**Defect formation energy, density of states near the Fermi level, maximum shift of a host atom and outward shift of the neighbours, point defects in crystals that contain carbon**

Calculated defect formation energy, density of states near the Fermi level, maximum shift of a host atom and outward shift of the neighbours for 9 point defects in crystals that contain carbon. Method PBEsol, program unnamed.

| crystal | crystal structure | defect | defect formation energy (eV) | DOS within 0.4 eV of the Fermi level (states/eV per atom) | max. shift of a host atom (Å) | mean outward shift of neighbours (Å) |
|---|---|---|---|---|---|---|
| Si2GeC | P3m1 | Ge vacancy, cell of 35 atoms | -1.54 | 0.18 | 0.528 | -0.401 |
| W2C | Pbcn | W vacancy, cell of 23 atoms | 2.18 | 0.44 | 0.126 | -0.068 |
| TiNbCN | C2/m | Ti-on-Nb antisite, cell of 32 atoms | -1.03 | 0.35 | 0.037 | -0.033 |
| HfTaNbC3 | Imm2 | Nb-on-Hf antisite, cell of 30 atoms | 0.85 | 0.30 | 0.020 | -0.016 |
| Nb2W2CN3 | Pm | N vacancy (site 1 of 3), cell of 23 atoms | 3.48 | 0.32 | 0.098 | -0.002 |
| Hf2CN | P-3m1 | N-on-C antisite, cell of 36 atoms | -2.40 | 0.28 | 0.031 | 0.005 |
| TaWC | P3m1 | Ta-on-W antisite, cell of 27 atoms | -0.85 | 0.34 | 0.015 | 0.006 |
| TiMo2SiC4 | P3m1 | Mo vacancy (site 3 of 4), cell of 47 atoms | 2.67 | 0.35 | 0.261 | 0.218 |
| Ge2Sn3C | P3m1 | Ge-on-C antisite, cell of 24 atoms | -2.76 | 0.15 | 0.327 | 0.287 |

The Ge vacancy in Si2GeC has the largest maximum shift of a host atom in the table, 0.528 Å. The Ta-on-W antisite in TaWC has the smallest, 0.015 Å. Maximum shift of a host atom and density of states near the Fermi level show no consistent trend here. The 3 crystals that contain niobium average 0.052 Å in maximum shift of a host atom. The others average 0.215 Å. Reference for the defect energies is the pure elements, with which atoms are exchanged. All defects are neutral.